Crystals of space group Pnma that contain nitrogen compared by band gap, density and mean nearest-neighbour distance

Calculated values of band gap, density and mean nearest-neighbour distance for 8 crystals of space group Pnma that contain nitrogen are collected in the table. The calculations used PBEsol in VASP 6.6.1.

| crystal | band gap (eV) | density (g/cm³) | mean nearest-neighbour distance (Å) |
|---|---|---|---|
| CsSeCN | 3.732 | 3.64 | 1.8321 |
| CsTeCN | 2.979 | 3.97 | 1.8884 |
| CaLiN | 1.488 | 2.42 | 2.1829 |
| Mg3AsN | 1.480 | 3.61 | 2.2473 |
| Ca3AsN | 0.801 | 3.32 | 2.5107 |
| Sr3AsN | 0.682 | 4.53 | 2.6914 |
| Pb3AsN | 0.000 | 10.07 | 2.6006 |
| MgAgN | 0.000 | 6.27 | 2.2442 |

Step by step down the group, the band gap goes down: Mg3AsN 1.480 eV, Ca3AsN 0.801 eV, Sr3AsN 0.682 eV. Crystals with a larger mean nearest-neighbour distance mostly have a smaller band gap, though not without exceptions. Against the trend, the band gap of Ca3AsN (0.801 eV) is larger than that of MgAgN (0.000 eV), even though the mean nearest-neighbour distance of Ca3AsN is larger, 2.5107 Å against 2.2442 Å. Taking the 4 crystals that contain arsenic as one group, their mean band gap is 0.741 eV, against 2.050 eV for the rest.